Computed band gap, minimum optical phonon frequency, basal-plane lattice thermal conductivity at 300 K and formation energy for crystals that contain antimony

For 6 crystals that contain antimony, the band gap, minimum optical phonon frequency, basal-plane lattice thermal conductivity at 300 K and formation energy given in the table were obtained from r2SCAN calculations performed with VASP.

```
crystal    structure  band gap (eV)  min. optical phonon at Γ (cm⁻¹)  basal-plane lattice thermal conductivity at 300 K (W/(m K))  formation energy (eV/atom)
K2Mg2SbP        P4mm          1.658                             87.1                                                          3.6                      −0.744
KMgSb         P4/nmm          1.710                             79.4                                                          4.9                      −0.741
RbMgSb        P4/nmm          1.478                             63.5                                                          4.0                      −0.731
Al3InSb4       I-42m          1.303                             60.0                                                         21.8                      −0.252
Cs2Mg2SbP       P4mm          1.321                             53.2                                                          2.2                      −0.729
AlInSbAs         R3m          0.406                             49.5                                                         22.2                      −0.353
```

The band gap and the minimum optical phonon frequency tend to increase together, so that crystals whose band gap is larger mostly show a higher minimum optical phonon frequency. This trend does not hold for every pair, however. Of KMgSb and K2Mg2SbP, KMgSb has the larger band gap (1.710 eV against 1.658 eV), yet its minimum optical phonon frequency (79.4 cm⁻¹) is lower than that of K2Mg2SbP (87.1 cm⁻¹).